## Crystals that contain oxygen, densities

I ran PBE calculations in the unnamed code on 18 crystals that contain oxygen to get their densities. The table gives the results. The mean atomic mass is determined by the formula and is not a computed result.

\begin{tabular}{lrrr}
\hline
crystal & structure & mean atomic mass (u) & density (g/cm³) \\
\hline
CaInO6 & Fm-3m & 31 & 2.3 \\
Li3ZrO & P-3m1 & 26 & 2.4 \\
Si9N8O6 & P1 & 20 & 2.7 \\
SrAl3O2 & P6mm & 33 & 2.8 \\
Rb3NaO2 & Pm & 52 & 3.2 \\
Al2O3 & Pmm2 & 20 & 3.4 \\
Be3Cd2O3 & P-6m2 & 37 & 4.4 \\
Sr3O2 & R-3c & 59 & 4.4 \\
Mg2ZnO3 & Immm & 27 & 4.6 \\
ZnO3 & Cu3Au type & 28 & 4.8 \\
MgCd2SO2 & P-3m1 & 52 & 4.9 \\
La3LuO2 & I4/mmm & 104 & 4.9 \\
MgCdO & P4/mmm & 51 & 5.1 \\
Ca2TaO4 & P4/mmm & 46 & 5.8 \\
Hf2NbO2 & C2/m & 96 & 9.8 \\
Hf4O7 & R3m & 75 & 10.3 \\
Ta2B2O & P4/mmm & 80 & 11.3 \\
HfO2 & P6/mmm & 70 & 11.5 \\
\hline
\end{tabular}

The highest density here belongs to HfO2, at 11.5 g/cm³. At the other end is CaInO6, with 2.3 g/cm³. Where the density is higher, the mean atomic mass tends to be higher too, with some exceptions. An exception I find is ZnO3, whose density (4.8 g/cm³) is higher than that of Rb3NaO2 (3.2 g/cm³) while its mean atomic mass (28 u) is lower than that of Rb3NaO2 (52 u). Rb3NaO2 has the heavier atoms of the two and is still less dense than ZnO3. The reason is that its atoms take up more room: 26.85 Å³ per atom against 9.76 Å³. The 3 crystals that contain hafnium have a mean density of 10.5 g/cm³, the others one of 4.5 g/cm³.